Calculations with PET-MAD-S 1.6+D3(BJ), carried out in UPET 0.3.1, give the shear modulus, elastic constant C12, elastic constant C33 and elastic constant C44 of the 11 crystals that contain antimony listed below.

```
crystal     structure  shear modulus (GPa)  C12 (GPa)  C33 (GPa)  C44 (GPa)
Sb2Te3           R-3m                18.00         17      38.84      21.26
MgSbSe3           R-3                21.30         22      48.72      14.13
CuBiSbCl         P3m1                15.37         24      57.37      12.28
Mg3SbP           P3m1                15.18         54      89.39      24.18
Al2SbAs         P-4m2                33.44         24      90.61      44.52
In3SbAsP         P3m1                23.93         39     103.37      21.75
AlGa2InSb4       P3m1                26.09         34     104.03      20.88
Al3Sb2As         P3m1                30.68         36     115.84      28.37
AlGaSbAs          R3m                33.77         38     124.24      30.03
Al5SbAs3P         R3m                37.56         42     138.98      34.06
B7Sb4P3           R3m               104.72         67     329.51      94.34
```

Among these crystals, the highest elastic constant C44 belongs to B7Sb4P3 (94.34 GPa) and the lowest elastic constant C44 to CuBiSbCl (12.28 GPa). A tendency can be seen for the elastic constant C44 to be higher in crystals whose shear modulus is higher. MgSbSe3 and Mg3SbP run against this tendency: the shear modulus of MgSbSe3 is higher (21.30 GPa against 15.18 GPa), yet its elastic constant C44 is lower (14.13 GPa against 24.18 GPa).